## Drude plasma energy, product of resistivity and mean free path, Fermi velocity and longitudinal speed of sound of crystals of three elements

In this section we look at 6 crystals of three elements, whose Drude plasma energy, product of resistivity and mean free path, Fermi velocity and longitudinal speed of sound were calculated with PBEsol in VASP and are given in the table below.

\begin{tabular}{lrrrrr}
\hline
crystal & structure & Drude plasma energy (eV) & resistivity × mean free path (×10⁻¹⁶ Ω m²) & mean Fermi velocity (×10⁵ m/s) & longitudinal speed of sound (km/s) \\
\hline
TiAlIr & I4mm & 3.3 & 14.78 & 2.4 & 5.3 \\
TiWC2 & Pmm2 & 4.4 & 8.55 & 2.7 & 6.8 \\
HfNbSi2 & R-3m & 4.1 & 13.35 & 4.1 & 5.3 \\
ZrAlC2 & R-3m & 5.6 & 7.88 & 4.4 & 7.8 \\
WMoB & P3m1 & 5.5 & 10.19 & 5.8 & 6.3 \\
LuCdSn & half-Heusler & 5.1 & 12.32 & 6.3 & 2.8 \\
\hline
\end{tabular}

- In most cases, a crystal with a higher longitudinal speed of sound has a smaller product of resistivity and mean free path, though this should be read as a tendency rather than a strict rule.
- The tendency does not hold for TiAlIr and LuCdSn. With a higher longitudinal speed of sound (5.3 km/s against 2.8 km/s), TiAlIr still has a larger product of resistivity and mean free path (14.78 ×10⁻¹⁶ Ω m² against 12.32 ×10⁻¹⁶ Ω m²).
- Of the crystals in the table, ZrAlC2 has the highest longitudinal speed of sound, 7.8 km/s, and LuCdSn the lowest, 2.8 km/s.